Data brief: density of states near the Fermi level and work function of films that contain titanium

Calculations with LDA in SIESTA 5.4.2 gave the density of states near the Fermi level and work function of 6 films that contain titanium, which are listed in the table. Structure relaxation had been done earlier with PBEsol.

\begin{tabular}{lrrrr}
\hline
crystal & crystal structure & film & DOS within 0.2 eV of the Fermi level (states/eV per atom) & work function (eV) \\
\hline
Ti2TaBi(110) & – & 12 Å, Bi at the surface & 0.9 & 4.078 \\
TiSi2(010) & Fddd & 4.1 Å & 0.8 & 4.410 \\
HfTiGe2(010) & Amm2 & 7.6 Å & 0.8 & 3.859 \\
TiMoN2(11-20) & P-6m2 & 5.7 Å & 0.7 & 3.960 \\
Ti2VC3(001) & Immm & 4.5 Å & 0.5 & 3.733 \\
HfTiN2(110) & P4/mmm & 8.8 Å & 0.5 & 2.515 \\
\hline
\end{tabular}

Crystals with a larger work function mostly had a higher density of states near the Fermi level as well. TiSi2(010) and Ti2TaBi(110) went against this tendency. TiSi2(010) had the larger work function (4.410 eV against 4.078 eV), yet its density of states near the Fermi level (0.8 states/eV per atom) was lower than that of Ti2TaBi(110) (0.9 states/eV per atom).